### A table of crystals of two elements and their density of states near the Fermi level and formation energy

For a first look at crystals of two elements, the table shows the density of states near the Fermi level and formation energy of 12 of them, as calculated with PBEsol in VASP 6.6.1.

```
crystal,DOS within 0.2 eV of the Fermi level (states/eV per atom),formation energy (eV/atom)
Hf4N3 (I4/mmm),0.424,-1.7103
FeAs (NiAs type),0.888,-0.2100
Co2Ag (I4/mcm),0.955,0.7932
Cu3S2 (P4mm),0.601,-0.1467
AlIn (WC type),0.449,0.1805
TiMo2 (Fmmm),1.035,-0.0786
VB (Cmcm),0.297,-0.9056
Cu5Ir (C2/m),0.572,0.0650
Nb2N (P-31m),0.392,-1.1049
TiNi3 (Cu3Au type),0.492,-0.4968
HfSe (WC type),0.095,-1.2891
Co2Sn (P6_3/mmc),1.606,0.0950
```

Crystals with a higher formation energy mostly have a higher density of states near the Fermi level as well. The trend is not followed by AlIn and FeAs. The formation energy of AlIn is higher (0.1805 eV/atom, against -0.2100 eV/atom for FeAs), while the density of states near the Fermi level of AlIn, at 0.449 states/eV per atom, is lower than the 0.888 states/eV per atom of FeAs. The formation energy runs from -1.7103 eV/atom for Hf4N3 up to 0.7932 eV/atom for Co2Ag.